For 13 crystals that contain aluminium, Poisson's ratio and mean nearest-neighbour distance were computed at the optB88-vdW level with VASP, as listed below.

```
crystal               Poisson's ratio  mean nearest-neighbour distance (Å)
Al3Co2 (P-3m1)                 0.2666                                2.424
AlCo3 (Cu3Au type)             0.3969                                2.519
TaAlRu2 (Heusler)              0.2746                                2.677
Al2Au (antifluorite)           0.3378                                2.622
Al4PN3 (P-43m)                 0.2569                                2.001
LiAlAg2 (Heusler)              0.3113                                2.739
AlNi (R-3m)                    0.3215                                2.499
TiAl (P4/mmm)                  0.2554                                2.814
Al3Co (Cu3Au type)             0.2948                                2.679
Al2CoNi (Heusler)              0.3387                                2.486
Al2Co (antifluorite)           0.3123                                2.444
Al2CoPt (Heusler)              0.3235                                2.584
AlNi (P4/mmm)                  0.3125                                2.500
```

Poisson's ratio and mean nearest-neighbour distance look unrelated across these entries. Similar Poisson's ratio does not mean similar mean nearest-neighbour distance: Al4PN3 and TiAl have 0.2569 and 0.2554, yet 2.001 Å and 2.814 Å.